## Crystals that contain carbon and their Fermi velocity and density of states near the Fermi level

For 14 crystals that contain carbon, the table gives Fermi velocity and density of states near the Fermi level. The values come from r2SCAN calculations run in VASP. The crystal structures were relaxed beforehand with LDA. The mean atomic mass is not a calculated result. It follows from the formula.

```
crystal	mean Fermi velocity (×10⁵ m/s)	DOS within 0.2 eV of the Fermi level (states/eV per atom)	mean atomic mass (u)
PbC (WC type)	7.9	0.51	109.6
PbC (R-3m)	8.0	0.33	109.6
Hf2PC (R-3m)	7.5	0.27	100.0
WC (zinc blende)	4.8	0.47	97.9
TaC (zinc blende)	7.7	0.31	96.5
Hf2CN (P-3m1)	6.1	0.25	95.7
Hf2CN (R-3m)	9.7	0.21	95.7
EuSiCO (P3m1)	1.8	0.83	52.0
BaSiCO (P3m1)	2.4	0.77	48.4
SrSiCO (P3m1)	1.5	0.91	35.9
Fe2CO (R-3m)	1.8	0.85	34.9
V2CO (R-3m)	4.3	0.48	32.5
Ti2CN (R-3m)	6.5	0.30	30.4
VBC (P-6m2)	4.6	0.57	24.6
```

Fermi velocity ranges from 1.5 ×10⁵ m/s for SrSiCO up to 9.7 ×10⁵ m/s for Hf2CN (R-3m). Crystals with a higher Fermi velocity mostly have a lower density of states near the Fermi level. Compare PbC (WC type) with Hf2CN (P-3m1). PbC (WC type) has the higher Fermi velocity, 7.9 ×10⁵ m/s against 6.1 ×10⁵ m/s, and still its density of states near the Fermi level of 0.51 states/eV per atom is higher than the 0.25 states/eV per atom of Hf2CN (P-3m1). Another case runs against the tendency. The Fermi velocity of PbC (R-3m) (8.0 ×10⁵ m/s) is higher than that of Hf2PC (7.5 ×10⁵ m/s), whereas the density of states near the Fermi level of PbC (R-3m) (0.33 states/eV per atom) is higher than the density of states near the Fermi level of Hf2PC (0.27 states/eV per atom).